### Computed entropy at 298 K, transverse speed of sound and Grüneisen parameter, crystals that contain yttrium

Calculations with PBEsol in VASP 6.6.1 gave the entropy at 298 K, transverse speed of sound and Grüneisen parameter shown below for 10 crystals that contain yttrium.

| crystal | structure | entropy at 298 K (J/(K·mol of atoms)) | transverse speed of sound (km/s) | Grüneisen parameter at 300 K |
|---|---|---|---|---|
| Y4PS3 | Pm-3m | 28.6 | 3.51 | 1.7 |
| RbYO2 | R-3m | 26.6 | 3.17 | 1.5 |
| LuY3Ni4Sb4 | P-43m | 34.4 | 2.83 | 1.7 |
| Y4Sb3P | Pm-3m | 37.2 | 2.69 | 1.7 |
| YScCu2 | Heusler | 40.9 | 2.36 | 1.6 |
| La3YSe4 | Pm-3m | 39.6 | 2.30 | 1.8 |
| LuYPt2Sb2 | P-4m2 | 39.3 | 2.22 | 1.8 |
| Y2AgAu | Heusler | 49.0 | 1.92 | 1.9 |
| YPb3S4 | Pm-3m | 43.0 | 1.75 | 2.3 |
| YPd2Pb | Heusler | 49.1 | 1.55 | 3.3 |

The Grüneisen parameter is largest for YPd2Pb, at 3.3, and smallest for RbYO2, at 1.5. The Grüneisen parameter and the transverse speed of sound tend to move in opposite directions. Where the Grüneisen parameter is larger, the transverse speed of sound is mostly lower. The tendency does not hold for Y4PS3 and YScCu2. Although Y4PS3 has the larger Grüneisen parameter, 1.7 against 1.6, its transverse speed of sound of 3.51 km/s is higher than the 2.36 km/s of YScCu2.